**Lattice parameter a and density for a set of crystals of space group P3m1 that contain tellurium**

The table lists the lattice parameter a and density of 6 crystals of space group P3m1 that contain tellurium, calculated with AM05 in Quantum ESPRESSO. The mean atomic mass is included for reference. It is derived from the formula rather than from the calculations.

| crystal | a (Å) | mean atomic mass (u) | density (g/cm³) |
|---|---|---|---|
| MgBeCd2Te4 | 4.434 | 96.1 | 5.1 |
| Zn6TeS5 | 3.873 | 56.7 | 4.6 |
| MgBeHg2Te4 | 4.451 | 118.1 | 6.2 |
| ZnBeTe2 | 4.128 | 82.4 | 5.4 |
| MgZn2BeTe4 | 4.264 | 84.3 | 5.0 |
| Cd6TeS5 | 4.203 | 80.2 | 5.0 |

Lattice parameter a and mean atomic mass are positively correlated in this set: crystals whose lattice parameter a is larger mostly have a higher mean atomic mass. The trend does not hold for Cd6TeS5 and ZnBeTe2. Although the lattice parameter a of Cd6TeS5, 4.203 Å, is larger than that of ZnBeTe2, 4.128 Å, the mean atomic mass of Cd6TeS5 (80.2 u) is lower than that of ZnBeTe2 (82.4 u). Separating the 3 crystals that contain magnesium from the others gives mean lattice parameters a of 4.383 Å and 4.068 Å, respectively.